Crystals of space group P3m1 that contain sulfur: minimum direct gaps

The minimum direct gaps given here for 9 crystals of space group P3m1 that contain sulfur are computed values. They come from LDA calculations carried out with Quantum ESPRESSO 7.5. The crystal structures were relaxed beforehand with rev-vdW-DF2. The column for mean atomic mass needs no calculation. The formula of each crystal determines it. These calculations say nothing about whether all the crystals can be made. A few of them exist only on paper.

\begin{tabular}{lrr}
\hline
crystal & mean atomic mass (u) & minimum direct gap (eV) \\
\hline
HfSn3Se5S3 & 85.47 & 0.824 \\
GaGe2SbS5 & 55.23 & 0.499 \\
Hf3Se2S4 & 91.29 & 1.282 \\
Sc2Ge2Se2S3 & 54.37 & 0.813 \\
TiSn3Se5S3 & 74.59 & 0.339 \\
HfSeS & 96.51 & 1.470 \\
SnSeS & 76.58 & 0.967 \\
Ge2Sb2Se2S3 & 71.43 & 0.183 \\
ZrSn3Se5S3 & 78.20 & 0.794 \\
\hline
\end{tabular}

The minimum direct gap generally increases with the mean atomic mass. This holds for most, though not necessarily all, of the crystals. TiSn3Se5S3 and Sc2Ge2Se2S3 run against this trend. TiSn3Se5S3 has the higher mean atomic mass (74.59 u against 54.37 u). Yet its minimum direct gap is smaller, at 0.339 eV against 0.813 eV. Consider TiSn3Se5S3 0.339 eV, ZrSn3Se5S3 0.794 eV, HfSn3Se5S3 0.824 eV. Here one element is replaced by the next one down its group, and the minimum direct gap increases every time. Of all crystals listed, HfSeS has the largest minimum direct gap (1.470 eV). Ge2Sb2Se2S3 has the smallest minimum direct gap (0.183 eV).